Point defects in crystals that contain caesium: defect formation energy and maximum atomic spin moment

For 8 point defects in crystals that contain caesium, defect formation energy and maximum atomic spin moment were computed at the PBE level with GPAW, as listed below.

```
crystal      crystal structure                                              defect  defect formation energy (eV)  max. spin moment of an atom (μB)
CsRbClF                   P4mm                        Cl vacancy, cell of 31 atoms                           4.4                              0.01
CsRbK2I2Br2              I-4m2  K vacancy (next to 4 Br and 2 I), cell of 31 atoms                           4.2                              0.07
CsKBr2                    R-3m                         K vacancy, cell of 27 atoms                           4.7                              0.07
CsSb2S4                    P-1          Sb vacancy (site 2 of 2), cell of 27 atoms                           2.6                              0.12
CsAlBr4                   Pnma          Br vacancy (site 2 of 3), cell of 23 atoms                           3.2                              0.22
CsI                  CsCl type                    I interstitial, cell of 33 atoms                           4.2                              0.23
CsRbTeBr6                F-43m                        Te vacancy, cell of 35 atoms                           3.8                              0.51
Cs4PtIrF12               P-3m1                    H interstitial, cell of 37 atoms                           0.0                              0.53
```

As a rule, the entries with larger maximum atomic spin moments show lower defect formation energies. The trend breaks for the I interstitial in CsI and the Sb vacancy in CsSb2S4. Although the maximum atomic spin moment of the I interstitial in CsI is larger, at 0.23 μB against 0.12 μB, its defect formation energy of 4.2 eV is higher than the 2.6 eV of the Sb vacancy in CsSb2S4. Of all entries, the K vacancy in CsKBr2 reaches the highest defect formation energy (4.7 eV), while the H interstitial in Cs4PtIrF12 has the lowest (0.0 eV).

Defect energies are for neutral defects, with atoms exchanged with the pure elements.